Table: maximum atomic spin moment and density of states near the Fermi level of crystals that contain nickel

The table below gives the maximum atomic spin moment and density of states near the Fermi level of 9 crystals that contain nickel, all calculated with MS2 in VASP. For the geometries, I used structures that had been relaxed with PBEsol beforehand.

| crystal | structure | max. spin moment of an atom (μB) | DOS within 0.2 eV of the Fermi level (states/eV per atom) |
|---|---|---|---|
| LaNi5 | P6/mmm | 0.47 | 0.66 |
| CoNi5 | C2/m | 1.79 | 0.39 |
| Co3Ni2Ru | Pmmm | 1.83 | 0.93 |
| Fe3CoNi2 | P3m1 | 2.49 | 0.81 |
| FeCoNiPd | Pmmm | 3.02 | 0.34 |
| FeNiPdRh | Pmmm | 3.23 | 0.50 |
| MnFeNi6 | P4/mmm | 3.53 | 0.41 |
| Mn2Ni4AuSi | R-3m | 3.60 | 0.68 |
| MnCoNi3Pd3 | P-4m2 | 3.92 | 0.52 |

The maximum atomic spin moment does not follow the density of states near the Fermi level in any clear way in this set. Of all the crystals here, MnCoNi3Pd3 has the largest maximum atomic spin moment (3.92 μB) and LaNi5 the smallest (0.47 μB).